A table of effective electron mass and minimum direct gap for crystals that contain potassium

In this example, ABINIT and PBE were used to calculate the effective electron mass and minimum direct gap for 14 crystals that contain potassium, and the results are collected in the table below. The column with the mean atomic mass is worked out from the formula and is not an output of the calculations.

```
crystal,structure,mean atomic mass (u),electron mass (mₑ),minimum direct gap (eV)
KBH4,F-43m,8.99,0.691,6.4
KBe2BO3F2,R32,17.10,0.597,6.1
KF,rock salt,29.05,0.553,6.0
K2PtH6,Fm-3m,31.04,0.585,4.1
CsKSnCl6,F-43m,55.94,0.606,2.5
K2TeBr6,Fm-3m,76.14,0.422,2.2
K2SeBr6,Fm-3m,70.73,0.392,2.0
K4SnS4,P-43m,44.82,0.418,1.9
K2PtCl6,Fm-3m,54.00,0.751,1.8
KInSe2,I-42d,77.97,0.281,1.4
K2SnBr6,Fm-3m,75.15,0.350,1.2
K5AuSb2,R-3m,79.50,0.194,1.0
KLiPdBr4,Pmmm,67.44,0.713,0.9
K2PtI6,Fm-3m,114.96,0.349,0.4
```

Among these crystals, K2PtCl6 has the largest effective electron mass (0.751 mₑ). The smallest value, 0.194 mₑ, is found for K5AuSb2. As a general pattern, the mean atomic mass tends to be lower where the effective electron mass is larger. Some crystals may not follow it. Looking closely, KLiPdBr4 and KF do not fit the pattern. The effective electron mass is 0.713 mₑ for KLiPdBr4 and 0.553 mₑ for KF, while the mean atomic mass is 67.44 u for KLiPdBr4 and 29.05 u for KF, so the mean atomic mass of KLiPdBr4 is higher.